For 12 crystals that contain selenium, the net spin moment per atom, volume per atom and formation energy were calculated with rev-vdW-DF2, using VASP, and the results are collected in the table.

| crystal | net moment per atom (μB) | volume per atom (Å³) | formation energy (eV/atom) |
|---|---|---|---|
| MnSeO4 (Ama2) | 0.500 | 13.02 | -1.123 |
| Ti2CrSe4S2 (P3m1) | 0.241 | 19.98 | -1.008 |
| VWSeS3 (P3m1) | 0.117 | 18.12 | -0.896 |
| VWSe4 (P-6m2) | 0.144 | 20.32 | -0.634 |
| VPt3Se7S (P3m1) | 0.115 | 20.47 | -0.456 |
| Mn2P2Se3S3 (R3) | 0.000 | 21.36 | -0.340 |
| V2W2Te5Se3 (P3m1) | 0.135 | 23.33 | -0.331 |
| MnSbSe3 (C2/m) | 0.000 | 24.00 | -0.259 |
| MnFeTeSe (Pmm2) | 0.909 | 19.76 | -0.175 |
| Mn2Ge2TeSe3 (Pm) | 1.201 | 22.23 | -0.162 |
| NiPSe3 (C2/m) | 0.000 | 21.11 | -0.132 |
| AgMoP2Se6 (C2) | 0.300 | 23.75 | -0.097 |

Of all crystals in the table, MnSbSe3 has the largest volume per atom, at 24.00 Å³, and MnSeO4 the smallest, at 13.02 Å³. In most pairs of crystals, the one with the larger volume per atom also has the higher formation energy. The tendency does not hold for VPt3Se7S compared with MnFeTeSe. With 20.47 Å³ its volume per atom is larger than the 19.76 Å³ of MnFeTeSe, while its formation energy of -0.456 eV/atom is lower than -0.175 eV/atom. With a volume per atom of 19.98 Å³ for Ti2CrSe4S2 and 19.76 Å³ for MnFeTeSe, the two crystals are almost alike in this respect, yet their formation energy differs markedly, -1.008 eV/atom compared with -0.175 eV/atom.